The substitution energy and density of states near the Fermi level shown here for 8 point defects in crystals that contain tantalum were not measured but calculated, with r2SCAN as implemented in VASP.

```
crystal   crystal structure                             defect  substitution energy (eV)  DOS within 0.4 eV of the Fermi level (states/eV per atom)
Ta2Nb3C5               R-3m         Bi-doped, cell of 40 atoms                     7.672                                                       0.30
Ta3WN4                P-6m2         Bi-doped, cell of 32 atoms                     6.902                                                       0.24
Ta                      bcc         Na-doped, cell of 32 atoms                     3.590                                                       1.23
TaAl3                I4/mmm         Pb-doped, cell of 36 atoms                     2.828                                                       0.19
Ta5Si3               I4/mcm         Al-doped, cell of 32 atoms                     0.546                                                       0.31
Zr2Ta5C7               R-3m          B-doped, cell of 42 atoms                     0.003                                                       0.27
Ta5Te2                    –  Nb-doped, sheet, cell of 28 atoms                    -0.040                                                       0.64
TaB2                 P6/mmm         Ti-doped, cell of 24 atoms                    -1.659                                                       0.29
```

The density of states near the Fermi level was highest for Na-doped Ta, at 1.23 states/eV per atom, and lowest for Pb-doped TaAl3, at 0.19 states/eV per atom. Within this set of crystals, the density of states near the Fermi level and the substitution energy showed no clear connection. The defects carried no charge, and their energies were referenced to the pure elements as the source and sink of atoms.